The following 7 crystals of space group P4mm that contain ruthenium were calculated with PBEsol in the unnamed plane-wave code, and the table gives their basal-plane product of resistivity and mean free path, transverse speed of sound, Young's modulus and lattice parameter a.

| crystal | basal-plane product of resistivity and mean free path (×10⁻¹⁶ Ω m²) | transverse speed of sound (km/s) | Young's modulus (GPa) | a (Å) |
|---|---|---|---|---|
| TiCuRuW | 12.805 | 2.865 | 252 | 3.11 |
| NbCuRhRu | 12.438 | 2.897 | 240 | 3.15 |
| HfTaNbRu3 | 10.762 | 2.462 | 216 | 3.11 |
| ZrTaNbRu3 | 10.279 | 2.482 | 193 | 3.10 |
| IrRuSiGe | 10.165 | 2.250 | 171 | 2.90 |
| TiIrRuW | 7.664 | 2.348 | 220 | 3.03 |
| AlRhRuMo | 7.306 | 3.591 | 327 | 2.84 |

At the upper end of the basal-plane product of resistivity and mean free path range is TiCuRuW with 12.805 ×10⁻¹⁶ Ω m². At the lower end is AlRhRuMo with 7.306 ×10⁻¹⁶ Ω m². In general, the lattice parameter a is larger where the basal-plane product of resistivity and mean free path is larger. The relation is a tendency, not a rule. A counterexample is TiCuRuW against NbCuRhRu: its basal-plane product of resistivity and mean free path is larger (12.805 ×10⁻¹⁶ Ω m² against 12.438 ×10⁻¹⁶ Ω m²), but its lattice parameter a of 3.11 Å is smaller than the 3.15 Å of NbCuRhRu.